Data brief on crystals that contain lutetium: band gap and mean nearest-neighbour distance

For 11 crystals that contain lutetium, I give the band gap and mean nearest-neighbour distance below. These are calculated values, obtained with PBEsol as implemented in the unnamed code.

| crystal | structure | band gap (eV) | mean nearest-neighbour distance (Å) |
|---|---|---|---|
| LuScAl2O6 | I-42m | 3.0 | 1.9269 |
| LuTaO4 | C2/c | 4.0 | 1.9549 |
| LuAgSb4O12 | P-1 | 0.0 | 1.9759 |
| LaLuGa2O6 | I-42m | 3.8 | 2.0362 |
| LuBiO4 | I4_1/a | 0.6 | 2.0860 |
| Lu2O3 | R3m | 2.6 | 2.1492 |
| Lu2O3 | C2/m | 3.7 | 2.1683 |
| LaLuO3 | P3m1 | 4.0 | 2.2651 |
| LuYO2F2 | R3m | 5.1 | 2.2762 |
| Lu2BiAs | P4/nmm | 0.0 | 2.7510 |
| Lu3ZrSe4 | Pm-3m | 0.0 | 2.7583 |

I find the largest mean nearest-neighbour distance for Lu3ZrSe4 (2.7583 Å) and the smallest for LuScAl2O6 (1.9269 Å). Sorting by band gap does not bring the mean nearest-neighbour distance into any recognisable order.